Calculations with PBE in VASP gave density, mean nearest-neighbour distance and formation energy for 12 crystals of space group Fm-3m that contain gold. The table collects the results. The mean atomic mass is not a calculated result. It follows from the formula.

| crystal | density (g/cm³) | mean nearest-neighbour distance (Å) | mean atomic mass (u) | formation energy (eV/atom) |
|---|---|---|---|---|
| Na2YAuCl6 | 3.0 | 2.85 | 54.46 | −1.47 |
| K2YAuCl6 | 3.1 | 2.87 | 57.68 | −1.67 |
| Cs2AuPtH6 | 6.5 | 2.08 | 66.39 | −0.17 |
| Rb2YAuCl6 | 3.6 | 2.88 | 66.95 | −1.71 |
| Cs2AuPtO6 | 8.1 | 2.21 | 75.39 | −0.30 |
| Cs2YAuCl6 | 4.0 | 2.89 | 76.44 | −1.75 |
| Cs2AuPtF6 | 6.6 | 2.35 | 77.19 | −1.71 |
| TaAuPb2O6 | 10.3 | 2.19 | 88.83 | −1.29 |
| Cu3Au | 11.8 | 2.61 | 96.90 | 0.00 |
| Nb3Au | 11.0 | 2.86 | 118.92 | 0.05 |
| AuPd3 | 13.4 | 2.75 | 129.06 | 0.00 |
| AuPt7 | 20.5 | 2.82 | 195.32 | 0.03 |

In most pairs of crystals, the one with the higher mean atomic mass also has the higher density. Compare Rb2YAuCl6 with Cs2AuPtH6. The mean atomic mass of Rb2YAuCl6 is higher: 66.95 u against 66.39 u. The density of Rb2YAuCl6 is lower: 3.6 g/cm³ against 6.5 g/cm³. Rb2YAuCl6 has heavier atoms than Cs2AuPtH6. Its density is nevertheless lower. The extra room per atom accounts for this, with 31.097 Å³ for Rb2YAuCl6 and 16.999 Å³ for Cs2AuPtH6. Mass per atom divided by volume per atom gives the density. The series Na2YAuCl6 3.0 g/cm³, K2YAuCl6 3.1 g/cm³, Rb2YAuCl6 3.6 g/cm³, Cs2YAuCl6 4.0 g/cm³ differs in one element only, taken from one group. Each step down raises the density. In the table, 4 crystals contain chlorine. Their mean density is 3.4 g/cm³, against 11.0 g/cm³ for the rest. The density ranges from 3.0 g/cm³ for Na2YAuCl6 to 20.5 g/cm³ for AuPt7. Volumes from PBE tend to be slightly too large. The resulting densities are slightly too low. A calculated crystal need not be one that can be made. Several of these exist only on paper.